**A table of mean nearest-neighbour distance and Fermi velocity for crystals that contain barium**

What the table holds is the mean nearest-neighbour distance and Fermi velocity of 6 crystals that contain barium, and every value comes from a rev-vdW-DF2 calculation run in CP2K.

```
crystal         mean nearest-neighbour distance (Å)  mean Fermi velocity (×10⁵ m/s)
BaZrO2 (R3m)                                  2.184                            1.94
BaGa2 (P6/mmm)                                2.916                            3.00
BaRuN2 (R3m)                                  2.054                            2.72
BaPdAs (P-6m2)                                2.859                            4.30
BaAlGe (P-6m2)                                2.893                            4.61
Ba2N (R-3m)                                   2.785                            2.95
```

On the whole, mean nearest-neighbour distance and Fermi velocity go up together, in the sense that crystals whose mean nearest-neighbour distance is larger mostly have a higher Fermi velocity. Take BaZrO2 and BaRuN2, though. The mean nearest-neighbour distance of BaZrO2 is larger, 2.184 Å to 2.054 Å, but its Fermi velocity, at 1.94 ×10⁵ m/s, is lower than the 2.72 ×10⁵ m/s of BaRuN2.